# Crystals of space group I-42d that contain selenium: linear thermal expansion coefficient at 300 K and lattice parameter c

The table listed the linear thermal expansion coefficient at 300 K and lattice parameter c of 6 crystals of space group I-42d that contain selenium, calculated with r2SCAN in VASP 6.6.1.

| crystal | linear thermal expansion at 300 K (×10⁻⁶/K) | c (Å) |
|---|---|---|
| SiSe2 | 10 | 9.15 |
| GaCuSe2 | 9 | 11.10 |
| InCuSe2 | 8 | 11.67 |
| Be2TeSe | 7 | 10.82 |
| Mg2TeSe | 6 | 12.35 |
| Cd2TeSe | 5 | 12.69 |

The table showed a tendency for crystals of larger linear thermal expansion coefficient at 300 K to have a smaller lattice parameter c. The tendency did not hold for GaCuSe2 and Be2TeSe. With a larger linear thermal expansion coefficient at 300 K (9 ×10⁻⁶/K against 7 ×10⁻⁶/K), GaCuSe2 nevertheless had the larger lattice parameter c of the two (11.10 Å against 10.82 Å). The largest lattice parameter c was calculated for Cd2TeSe, at 12.69 Å, and the smallest lattice parameter c for SiSe2, at 9.15 Å. Taken separately, the 3 crystals that contain tellurium averaged 11.95 Å in lattice parameter c, while the others averaged 10.64 Å.